Listed below are the density of states near the Fermi level and net spin moment per atom of 11 films with (111) faces. None of the values is taken from experiment: each was calculated with LDA (VWN), with FLEUR MaX-R8.1 used for the runs. Before the values were computed, the structures were relaxed with PBEsol.

| crystal | crystal structure | film | DOS within 0.2 eV of the Fermi level (states/eV per atom) | net moment per atom (μB) |
|---|---|---|---|---|
| Ni2Ag3Pt3(111) | – | 9 Å, Pt at the surface | 1.248 | 0.2 |
| TiAg3(111) | Cu3Au type | 7.1 Å | 1.402 | 0.4 |
| Fe3W(111) | Cu3Au type | 6.2 Å | 1.350 | 0.6 |
| FePd3(111) | Cu3Au type | 6.6 Å | 0.972 | 1.0 |
| Co(111) | fcc | 10.0 Å | 1.159 | 1.6 |
| Fe7Ru2(111) | – | 7 Å, Ru at the surface | 1.496 | 1.8 |
| FeCo3(111) | Cu3Au type | 4.0 Å | 1.387 | 1.9 |
| Fe7Ni2(111) | – | 7 Å, Ni at the surface | 1.313 | 2.0 |
| Fe3Pt(111) | Cu3Au type | 6.4 Å | 1.371 | 2.1 |
| Fe(111) | – | 7 Å, Fe at the surface | 1.361 | 2.2 |
| Fe7Co2(111) | – | 7 Å, Co at the surface | 1.265 | 2.2 |

Although the density of states near the Fermi level is almost equal for Ni2Ag3Pt3(111) (1.248 states/eV per atom) and Fe7Co2(111) (1.265 states/eV per atom), a clear difference in net spin moment per atom is found, 0.2 μB compared with 2.2 μB. No clear relation between the density of states near the Fermi level and the net spin moment per atom can be seen in this table.